Here are calculated change in volume per atom and distance to the site's neighbours for 15 point defects in crystals that contain aluminium. The calculations were done with GFN1-xTB in tblite 0.8.0.

| crystal | crystal structure | defect | change in volume (%) | mean distance to neighbours (Å) |
|---|---|---|---|---|
| AlGa3O6 | R3 | Si-doped, cell of 40 atoms | 0.80 | 1.86 |
| Al5GaP6 | C222 | 20% Si | 1.49 | 2.30 |
| AlGa5As4P2 | Pmm2 | Si-doped, cell of 24 atoms | 0.16 | 2.32 |
| Al3Ga5As8 | P3m1 | Si-doped, cell of 48 atoms | 0.48 | 2.36 |
| AlGa2In3As6 | P3m1 | Te-doped, cell of 36 atoms | 1.00 | 2.64 |
| Al2GaAs3 | P3m1 | 11.1% Si | 0.42 | 2.37 |
| GaAlAs2 | P-4m2 | In-doped, cell of 32 atoms | 0.11 | 2.66 |
| Al2GaAs2P | Cm | 16.7% Te | 2.47 | 2.65 |
| AlP | wurtzite | S-doped, cell of 36 atoms | 1.41 | 2.44 |
| Al2InP3 | Cmc2_1 | Sn-doped, cell of 36 atoms | −1.40 | 2.65 |
| Al2GaAsP2 | I-4m2 | 25% Pb | 6.41 | 2.78 |
| Al5B2P7 | Imm2 | In-doped, cell of 28 atoms | 1.79 | 2.57 |
| Al4As3P | Pmm2 | Te-doped, cell of 32 atoms | 3.23 | 2.62 |
| AlIn2AsP2 | I-4m2 | S-doped, cell of 30 atoms | 0.77 | 2.61 |
| Al2Ga3As5 | R3m | P-doped, cell of 40 atoms | −0.35 | 2.42 |

I looked for a link between change in volume per atom and distance to the site's neighbours here and did not find a clear one. The largest change in volume per atom in the table belongs to Al2GaAsP2 with 25% Pb (6.41 %), the smallest to Sn-doped Al2InP3 (−1.40 %).